### Films that contain iron and their calculated net spin moment per atom and density of states near the Fermi level

For 15 films that contain iron, the net spin moment per atom and density of states near the Fermi level given here were obtained from PW91 calculations carried out with FLEUR. Each structure entered these calculations after a prior relaxation with PBEsol.

| crystal | crystal structure | film | net moment per atom (μB) | DOS within 0.2 eV of the Fermi level (states/eV per atom) |
|---|---|---|---|---|
| Fe3Co5Ru2(010) | – | 10 Å, Ru at the surface | 1.82 | 1.217 |
| FeNi3Pt(100) | – | 7 Å, Pt at the surface | 0.99 | 1.127 |
| FeNi(110) | P4/mmm | 7.0 Å | 1.68 | 1.044 |
| Fe2Ni3(100) | – | 7 Å, Fe at the surface | 1.51 | 1.034 |
| Mn2Fe3Co5(010) | – | 10 Å, Mn at the surface | 2.24 | 0.975 |
| Fe3Co5Cu2(010) | – | 10 Å, Cu at the surface | 1.65 | 0.967 |
| FeNi3(111) | Cu3Au type | 6.0 Å | 1.21 | 0.961 |
| FeCo2Pt(001) | – | 9 Å, Fe at the surface | 1.70 | 0.943 |
| FeCo(010) | – | 10 Å, Fe at the surface | 2.18 | 0.908 |
| FeRh(110) | CsCl type | 4.2 Å | 2.14 | 0.836 |
| GaFe3(0001) | P6_3/mmc | 8.2 Å | 1.73 | 0.830 |
| Mn3FeAs2(100) | – | 7 Å, Fe at the surface | 1.68 | 0.808 |
| Fe2CoNi(110) | P4/mmm | 8.1 Å | 1.99 | 0.785 |
| Fe3Ge(0001) | P6_3/mmc | 8.3 Å | 1.60 | 0.737 |
| Al4FeCo(001) | – | 13 Å, Fe at the surface | 0.34 | 0.694 |

The values give no clear sign that the density of states near the Fermi level depends on the net spin moment per atom here.